Values of maximum zone-centre phonon frequency without LO shift, mean nearest-neighbour distance and minimum optical phonon frequency for a set of crystals that contain tin

Below are the maximum zone-centre phonon frequency without LO shift, mean nearest-neighbour distance and minimum optical phonon frequency of 9 crystals that contain tin. None of these numbers comes from experiment. They were all calculated in UPET at the PET-MAD-S 1.6+D3(BJ) level.

```
crystal	structure	max. phonon at Γ, no LO shift (cm⁻¹)	mean nearest-neighbour distance (Å)	min. optical phonon at Γ (cm⁻¹)
ZrSn3Se4S4	P3m1	351.97	2.6289	17.41
Si4SnC5	R3m	944.45	1.8974	102.64
HfSnSe2S2	P-3m1	359.34	2.6183	28.20
K2SnPbICl5	Pmmm	266.35	2.9964	-112.71
SiSn2PbO8	Cmmm	796.39	1.9191	103.03
SnS2	P4_2/nmc	381.51	2.4129	42.08
PtSn3Se2S6	Cm	350.00	2.5208	28.15
TiSnSe3S	P3m1	322.37	2.5874	29.14
Sr2SnPbF8	P4mm	498.46	2.2818	-33.97
```

A rough rule holds in this set. A larger mean nearest-neighbour distance tends to come with a lower minimum optical phonon frequency. Treat it as a tendency only. Here is a case that breaks the rule. HfSnSe2S2 has a mean nearest-neighbour distance of 2.6183 Å, Sr2SnPbF8 one of 2.2818 Å. So the mean nearest-neighbour distance is larger for HfSnSe2S2. Its minimum optical phonon frequency is 28.20 cm⁻¹, though, and that is higher than -33.97 cm⁻¹ for Sr2SnPbF8. In this set, SiSn2PbO8 has the highest minimum optical phonon frequency: 103.03 cm⁻¹. K2SnPbICl5 lies at the other end, with -112.71 cm⁻¹. Read the minus signs in this table with care. Each negative phonon frequency marks an imaginary frequency. So the structure, in this form, is not stable.